# Calculated linear thermal expansion coefficient at 300 K, Debye temperature, heat capacity at 300 K and Young's modulus of crystals of three elements

The table lists the linear thermal expansion coefficient at 300 K, Debye temperature, heat capacity at 300 K and Young's modulus of 11 crystals of three elements. All values were calculated with PET-OMAD-S in UPET.

```
crystal,linear thermal expansion at 300 K (×10⁻⁶/K),elastic Debye temperature (K),isobaric heat capacity at 300 K (J/(K·mol of atoms)),Young's modulus (GPa)
ZrHf3C4 (Pm-3m),6.13,523.4,19.31,373
NaNbS2 (P6_3/mmc),12.07,423.3,22.44,120
InBP2 (P3m1),4.68,406.8,20.26,116
ScInNi2 (Heusler),13.93,346.6,24.26,134
AlBSb2 (R3m),3.68,311.8,21.43,92
NaScSe2 (R-3m),18.09,300.8,24.32,69
CaPbF4 (P4/mmm),23.89,300.6,24.02,78
Ca3PbSe4 (Pm-3m),15.57,266.4,24.63,74
Zn2TeS (R3m),9.72,258.1,23.67,66
Rb3KCl4 (Pm-3m),39.16,184.8,25.90,22
MgCdTe2 (Cm),4.51,162.9,23.97,32
```

Debye temperature and Young's modulus mostly rise together. A higher Debye temperature usually comes with a higher Young's modulus. An exception is NaNbS2. Its Debye temperature of 423.3 K is higher than the 346.6 K of ScInNi2. Its Young's modulus of 120 GPa is lower than the 134 GPa of ScInNi2. For Young's modulus, ZrHf3C4 stands at the top with 373 GPa. Rb3KCl4 stands at the bottom with 22 GPa.